### Elastic constant C33, bulk modulus and minimum optical phonon frequency of crystals of space group P4/mmm

The following table gives the elastic constant C33, bulk modulus and minimum optical phonon frequency for 17 crystals of space group P4/mmm. Every entry is the result of a PET-OMAD-S calculation performed with UPET.

\begin{tabular}{lrrr}
\hline
crystal & C33 (GPa) & bulk modulus (GPa) & min. optical phonon at Γ (cm⁻¹) \\
\hline
Cs2AuPBr6 & 30 & 27 & -74.05 \\
NaPb & 31 & 26 & 102.69 \\
KZn4As3 & 50 & 36 & 35.73 \\
CaPbS2 & 137 & 57 & 65.69 \\
Al3NiCu2 & 142 & 131 & 120.53 \\
LuAl2InAs4 & 153 & 76 & -34.29 \\
Ti2Al5W & 177 & 124 & 124.43 \\
Hg2Pt & 192 & 100 & 48.59 \\
Ba2TaInO6 & 224 & 145 & -101.03 \\
Ta3Al5 & 239 & 138 & 88.53 \\
GaPt6As & 277 & 218 & -62.25 \\
ZnPdW6 & 313 & 286 & 111.61 \\
NbAlIr2 & 347 & 240 & 100.38 \\
WMo3 & 434 & 269 & 132.45 \\
WMoSi4 & 496 & 208 & 150.20 \\
ZrHf3N4 & 577 & 261 & 103.40 \\
TiVCN & 622 & 272 & 228.84 \\
\hline
\end{tabular}

I find that bulk modulus and elastic constant C33 tend to rise together: where the bulk modulus is higher, the elastic constant C33 is usually higher as well. A counterexample: ZnPdW6 (bulk modulus 286 GPa, elastic constant C33 313 GPa) and WMoSi4 (bulk modulus 208 GPa, elastic constant C33 496 GPa). The bulk modulus of ZnPdW6 is higher, yet its elastic constant C33 is lower. Of the crystals in the table, ZnPdW6 has the highest bulk modulus, 286 GPa, and NaPb the lowest, 26 GPa. The 4 crystals that contain tungsten have a mean bulk modulus of 222 GPa, the others one of 133 GPa. A negative frequency in the table below is my shorthand for an imaginary one, and its presence tells us that this form of the structure is unstable. Some of these crystals exist only on paper, and calculations of this kind cannot settle whether all of them can be made.